# Results for crystals that contain arsenic: band gaps

PBE+D3(BJ) calculations in PySCF 2.15.1 gave the band gaps listed here for 6 crystals that contain arsenic. The mean atomic mass came from the formula, not from the calculations.

| crystal | band gap (eV) | mean atomic mass (u) |
|---|---|---|
| AsPN2Cl4 (Cm) | 2.70 | 34.46 |
| AlBAs2 (P-6m2) | 0.00 | 46.91 |
| SbAsP2 (P1) | 0.00 | 64.66 |
| AsPI4N2 (Cm) | 1.08 | 80.19 |
| AuBiAsCl (R3m) | 0.54 | 129.08 |
| AuBiAsBr (R3m) | 0.34 | 140.19 |

In this set, mean atomic mass and band gap appeared unrelated.